Using PET-MAD-S 1.6 in UPET, we calculated the defect formation energy and maximum shift of a host atom of 16 silicon vacancies, and the results are listed below.

| crystal | crystal structure | defect | defect formation energy (eV) | max. shift of a host atom (Å) |
|---|---|---|---|---|
| Hf2PtIrSi2 | Pmc2_1 | Si vacancy (site 2 of 2), cell of 23 atoms | 2.59 | 0.173 |
| Si | P6_3/mmc | Si vacancy, cell of 35 atoms | 4.13 | 0.139 |
| CoNiSi2As2 | R3m | Si vacancy (next to 6 As, 3 Co and 1 Ni), cell of 23 atoms | −0.83 | 0.139 |
| Si14GeSn | P-42m | Si vacancy (site 3 of 5), cell of 31 atoms | 3.21 | 0.861 |
| Si3Ge2C | Imm2 | Si vacancy (next to 1 C), cell of 29 atoms | 2.14 | 0.453 |
| HfTiSi4 | F222 | Si vacancy (10-fold site), cell of 35 atoms | 1.90 | 0.077 |
| W3Si5Ge | Cm | Si vacancy (site 1 of 5), cell of 26 atoms | 1.82 | 0.161 |
| SiC | Cm | Si vacancy (site 6 of 6), cell of 23 atoms | 4.60 | 0.773 |
| Si3Ge | Amm2 | Si vacancy (next to 1 Ge and 3 Si), +0.75% biaxial strain in the (11-20) plane, cell of 31 atoms | 2.95 | 0.706 |
| Zr3HfSi4S4 | I4mm | Si vacancy, cell of 23 atoms | 1.91 | 0.071 |
| Pd6Si2Ge | P3 | Si vacancy (site 1 of 2), cell of 26 atoms | 2.20 | 0.267 |
| Pd2Si | P-62m | Si vacancy (site 2 of 2), cell of 26 atoms | 2.24 | 0.117 |
| Pt2Si3 | P6_3/mmc | Si vacancy (6-fold site), cell of 29 atoms | 0.71 | 0.081 |
| Si2Sn | Imm2 | Si vacancy (next to 1 Si and 3 Sn), cell of 29 atoms | 2.26 | 0.439 |
| Si4GeC2 | R3m | Si vacancy (site 7 of 8), cell of 41 atoms | 2.82 | 1.516 |
| SnGeSiC | R3m | Si vacancy, −2% biaxial strain in the (0001) plane, cell of 27 atoms | 2.49 | 0.465 |

- The table spans maximum shift of a host atom values from 0.071 Å for the Si vacancy in Zr3HfSi4S4 up to 1.516 Å for the Si vacancy in Si4GeC2.
- A higher defect formation energy mostly comes with a larger maximum shift of a host atom in this table, though not in every case.
- Counterexample: the Si vacancy in Si, defect formation energy 4.13 eV, maximum shift of a host atom 0.139 Å, against the Si vacancy in Si3Ge2C, defect formation energy 2.14 eV, maximum shift of a host atom 0.453 Å. The defect formation energy is higher for the Si vacancy in Si, the maximum shift of a host atom smaller.
- A mean maximum shift of a host atom of 0.802 Å applies to the 4 crystals that contain carbon, against 0.269 Å for all other entries.